**Mean nearest-neighbour distance and surface energy in a set of films that contain palladium**

Using LAMMPS with EAM, the mean nearest-neighbour distance and surface energy of 8 films that contain palladium were calculated, and they are listed in the following table.

| crystal | crystal structure | film | mean nearest-neighbour distance (Å) | surface energy (J/m²) |
|---|---|---|---|---|
| Ta8Pd(100) | I4/mmm | 19.3 Å | 2.8110 | 2.5 |
| Ag3Pd(100) | I4/mmm | 8.2 Å | 2.7861 | 1.1 |
| AuPd(11-20) | WC type | 7.0 Å | 2.6871 | 1.4 |
| PdPt(100) | C2/m | 9.1 Å | 2.6642 | 1.9 |
| PdPt2(110) | I4/mmm | 3.9 Å | 2.6435 | 2.2 |
| MgPd2Pt5(100) | I4/mmm | 3.9 Å | 2.6406 | 1.8 |
| NiPd(001) | C2/m | 13.0 Å | 2.5572 | 1.8 |
| CoNiPd(100) | I4mm | 5.3 Å | 2.4541 | 1.9 |

No clear connection between the mean nearest-neighbour distance and the surface energy can be seen in this table.